For this exercise I calculated the lattice parameter a and band gap of 10 crystals of space group I-4 that contain tellurium with HSE06, running the unnamed code, and collected the results in the table below.

```
crystal,a (Å),band gap (eV)
ZnCu2GeTe4,6.06,0.691
CuAgHgSiTe4,6.26,0.708
Lu4GeSnTe2,6.66,0.777
MnCuAgSiTe4,6.21,1.310
GaInHgTe4,6.22,1.403
AlGaCu2Te4,6.07,1.626
GaInCdTe4,6.23,1.803
LiAgB2Te4,6.11,2.074
MgGaInTe4,6.22,2.143
LiAl2AgTe4,6.37,2.748
```

The band gap ranges from 0.691 eV for ZnCu2GeTe4 up to 2.748 eV for LiAl2AgTe4. I find no clear connection between lattice parameter a and band gap among these crystals. The lattice parameter a of MnCuAgSiTe4 (6.21 Å) is close to that of MgGaInTe4 (6.22 Å). Their band gaps, 1.310 eV and 2.143 eV, differ clearly. Whether all of these crystals can be made is not something these calculations show. Some of them exist only on paper.